# Table of maximum shift of a host atom and outward shift of the neighbours for point defects in crystals that contain oxygen

This table holds 9 point defects in crystals that contain oxygen. For each one it gives the maximum shift of a host atom and outward shift of the neighbours, as calculated with PET-OMat-S in UPET 0.3.1.

```
crystal    crystal structure                                               defect  max. shift of a host atom (Å)  mean outward shift of neighbours (Å)
YVO4                I4_1/amd                    V-on-Y antisite, cell of 36 atoms                           0.41                                -0.046
Li2TaNbO6               Amm2                  Nb-on-Li antisite, cell of 30 atoms                           0.19                                -0.023
Mg5ZnO6                 C2/m  O vacancy (next to 5 Mg and 1 Zn), cell of 23 atoms                           0.48                                -0.016
Hf2TiGeO8                 Cm            O vacancy (site 1 of 8), cell of 35 atoms                           0.11                                 0.017
LaYCuO4                 I4mm                         La vacancy, cell of 34 atoms                           0.18                                 0.109
ZnCdSnO4                Imma                  Sn-on-Zn antisite, cell of 28 atoms                           0.16                                 0.141
AlInCu2O4               Pnnm                  In-on-Al antisite, cell of 32 atoms                           0.21                                 0.182
BaSrTi2O6               P4mm           Ti vacancy (6-fold site), cell of 39 atoms                           0.47                                 0.182
AlGaO3                   R32                         Al vacancy, cell of 39 atoms                           0.23                                 0.195
```

Of all crystals here, the Al vacancy in AlGaO3 has the largest outward shift of the neighbours. Its value is 0.195 Å. The smallest outward shift of the neighbours belongs to the V-on-Y antisite in YVO4, with -0.046 Å. No clear pattern connects the outward shift of the neighbours with the maximum shift of a host atom in this table.